## Results for point defects in crystals that contain gallium: maximum shift of a host atom and defect formation energy

This page collects calculated maximum shift of a host atom and defect formation energy for 15 point defects in crystals that contain gallium. The calculations used PBEsol as implemented in VASP 6.6.1.

```
crystal     crystal structure                                                                        defect  max. shift of a host atom (Å)  defect formation energy (eV)
AlGaAu                  I-4m2  Al-on-Ga antisite, +4.5% biaxial strain in the (001) plane, cell of 24 atoms                            0.0                          -0.3
AlGaAsN                   R3m                                            As-on-N antisite, cell of 28 atoms                            0.5                           0.0
Ga2InSb3                   Cm                             In-on-Ga antisite (site 2 of 4), cell of 24 atoms                            0.1                           0.2
Ga2AsP                    R3m                                             Li interstitial, cell of 29 atoms                            0.1                           0.4
GaInTeSe                    –                                           Te vacancy, sheet, cell of 35 atoms                            0.5                           0.8
Al2GaN3                    Cm                                              O interstitial, cell of 37 atoms                            0.6                           1.2
Al2GaIn3N6               P31m                                           Ga-on-Al antisite, cell of 36 atoms                            0.0                           1.6
GaAlP2                  P-4m2                                            Ga-on-P antisite, cell of 32 atoms                            0.1                           3.2
AlGaInAs3                P3m1                          As vacancy (next to 3 Al and 1 In), cell of 23 atoms                            1.0                           3.2
AlGa4In3P8                 Pm                                     P vacancy (site 2 of 8), cell of 31 atoms                            0.5                           3.6
AlGaMo6                  Pm-3                                                  Al vacancy, cell of 31 atoms                            0.0                           3.8
YSc4GaN6                 P2/m                                     N vacancy (site 4 of 4), cell of 23 atoms                            0.2                           3.9
Li3AlGa2O6               C2/m                             Ga-on-Li antisite (site 2 of 2), cell of 36 atoms                            0.1                           5.4
Li3Al2GaO6               C2/m                     O vacancy (next to 1 Al, 2 Ga and 3 Li), cell of 35 atoms                            0.2                           5.5
Al3GaO6                    Cm                                    Al vacancy (site 3 of 3), cell of 29 atoms                            0.4                          12.8
```

- At the two ends of the defect formation energy range are the Al vacancy in Al3GaO6, with 12.8 eV, and the Al-on-Ga antisite in AlGaAu, with -0.3 eV.
- No clear trend connects the maximum shift of a host atom with the defect formation energy here.
- Crystals that contain oxygen (3 of them) average 7.9 eV in defect formation energy, compared with 1.8 eV for the remaining entries.

The pure elements serve as the reservoir for added or removed atoms, and all defects are neutral.